Below are the density and formation energy of 10 crystals of space group Cm. All values come from r2SCAN calculations run in GPAW 26.7.0.

```
crystal,density (g/cm³),formation energy (eV/atom)
Si3Ge4Pb,5.13,0.152
ScAl2B5As8,4.53,-0.051
ZrW3Si4Ge,10.17,-0.070
GeSb2Te2S2,4.93,-0.088
NiPd7B4,9.47,-0.231
AlGaIn2Sb4,5.31,-0.249
GaIn2SbAs2,5.56,-0.329
AlGa4Sb2As3,5.11,-0.375
Mg3HgSe2S2,4.07,-1.243
Sc3AlInN5,5.20,-1.480
```

Of all the crystals listed, ZrW3Si4Ge has the highest density at 10.17 g/cm³, while Mg3HgSe2S2 has the lowest at 4.07 g/cm³. The formation energy and the density appear unrelated in this table, at least in any clear way.